# Crystals that contain oxygen, calculated minimum optical phonon frequency and elastic constant C13

Below are the minimum optical phonon frequency and elastic constant C13 of 7 crystals that contain oxygen. The values come from SevenNet-0 calculations done in SevenNet, not from measurement.

| crystal | structure | min. optical phonon at Γ (cm⁻¹) | C13 (GPa) |
|---|---|---|---|
| Cu2GeSnO6 | R3 | 68.6 | 65 |
| NbAgWO6 | R3 | 30.7 | 75 |
| Zn2Al2O5 | P6_3/mmc | 40.3 | 105 |
| Na4RuO4 | I4/m | 85.0 | 37 |
| BaSr2Hf3O9 | P-3m1 | -101.3 | 109 |
| LaScO3 | P3m1 | 117.9 | 52 |
| Ca2WTeO8 | I-4 | 73.4 | 39 |

LaScO3 has the highest minimum optical phonon frequency in the table, 117.9 cm⁻¹, and BaSr2Hf3O9 the lowest, -101.3 cm⁻¹. As a rule, the elastic constant C13 tends to be lower where the minimum optical phonon frequency is higher. An example that does not fit is Zn2Al2O5, whose minimum optical phonon frequency (40.3 cm⁻¹) is higher than that of NbAgWO6 (30.7 cm⁻¹), although its elastic constant C13 (105 GPa) is higher than that of NbAgWO6 (75 GPa).

When checking the phonon table, keep in mind that imaginary frequencies are printed with a minus sign. Finding one shows that the structure is not stable in this form.